Each row of the table is one of 15 films with (100) faces. The columns give the mean nearest-neighbour distance and surface energy. These are results of SevenNet-0 calculations in SevenNet.

| crystal | crystal structure | film | mean nearest-neighbour distance (Å) | surface energy (J/m²) |
|---|---|---|---|---|
| Si2GeC(100) | Pmn2_1 | 12.4 Å | 2.0320 | 0.908 |
| Zr2HfTi3N6(100) | C2/m | 9.3 Å | 2.0917 | 2.185 |
| Sn4PbTe4Se(100) | I4/mmm | 4.4 Å | 2.9489 | 0.123 |
| Mg3Zn2O5(100) | C2/m | 4.3 Å | 1.8926 | 2.199 |
| CuAg2Sn(100) | Pmn2_1 | 4.6 Å | 2.8014 | 0.620 |
| TiGeSb(100) | P4/nmm | 3.7 Å | 2.6374 | 0.844 |
| GaIn4As5(100) | Imm2 | 4.3 Å | 2.5754 | 0.352 |
| FeNi(100) | C2/m | 8.3 Å | 2.4543 | 1.733 |
| SiO2(100) | rutile | 12.7 Å | 1.7552 | 1.049 |
| ZnSiO3(100) | C2/m | 11.8 Å | 1.8255 | 1.575 |
| Ti5WC6(100) | C2/m | 12.8 Å | 2.1124 | 1.925 |
| RuRe3(100) | Imm2 | 6.8 Å | 2.5886 | 3.075 |
| TiO2(100) | I4_1/amd | 3.8 Å | 1.8622 | 0.442 |
| Zr4CuAg(100) | C2/m | 11.4 Å | 2.8681 | 1.796 |
| Sr2CuO3(100) | Immm | 5.3 Å | 2.1022 | 1.402 |

In this table the surface energy and the mean nearest-neighbour distance show no clear relation.